The change in volume per atom and substitution energy of 7 gold-doped crystals were computed with rev-vdW-DF2 in VASP. The table collects the results.

| crystal | crystal structure | defect | change in volume (%) | substitution energy (eV) |
|---|---|---|---|---|
| PtSe2 | CdI2 type | Au-doped, cell of 27 atoms | -0.31 | 1.3 |
| PdPtSe4 | P2_1/c | Au-doped, cell of 24 atoms | 0.69 | 1.1 |
| GeSb2Te4 | R3m | Au-doped, cell of 28 atoms | -1.94 | 0.5 |
| SnCl2 | Pnma | Au-doped, cell of 24 atoms | 0.24 | 3.2 |
| SiSn2S4 | P2_1/c | Au-doped, cell of 28 atoms | 0.04 | 2.4 |
| MgZnCl4 | P-4m2 | Au-doped, cell of 24 atoms | -0.38 | 5.7 |
| ZrSe2 | CdI2 type | Au-doped, cell of 27 atoms | -0.86 | 5.3 |

At 0.69 %, the change in volume per atom of Au-doped PdPtSe4 is the largest in the set. The change in volume per atom of Au-doped GeSb2Te4 is the smallest, at -1.94 %. The change in volume per atom shows no clear trend with the substitution energy. The defects carry no charge. Their energies refer to atoms exchanged with the pure elements.